### Elastic constant C11 and maximum zone-centre phonon frequency without LO shift for a set of crystals that contain selenium

Calculated elastic constant C11 and maximum zone-centre phonon frequency without LO shift are given for 14 crystals that contain selenium. The calculations used PET-OMat-S and were run in UPET.

```
crystal      structure  C11 (GPa)  max. phonon at Γ, no LO shift (cm⁻¹)
Ni2TeSe          P-3m1        142                                 223.5
Cr2TeSe          P-3m1         89                                 220.8
Mg3Cd3SeS5        P3m1         77                                 365.1
SrSnSe2           R-3m         74                                 142.7
ZnCrSe2           P3m1         71                                 224.1
Cd2Hg2SeS3        P3m1         71                                 270.6
Mg4TeSeS2        P-4m2         70                                 355.4
SnPbSeS            R3m         68                                 179.1
Ag3Se2         P-42_1m         68                                 167.0
Cd5HgTe4Se2       P3m1         55                                 175.8
CaLa4HgSe8         I-4         50                                 180.9
CdSn2Te2Se        P3m1         49                                 143.6
MgPbSeS           P3m1         45                                 308.5
Na6SeC           P-6m2          2                                 312.7
```

Of the crystals listed, Ni2TeSe has the highest elastic constant C11, at 142 GPa, and Na6SeC the lowest, at 2 GPa. The elastic constant C11 and the maximum zone-centre phonon frequency without LO shift show no consistent trend with respect to each other here.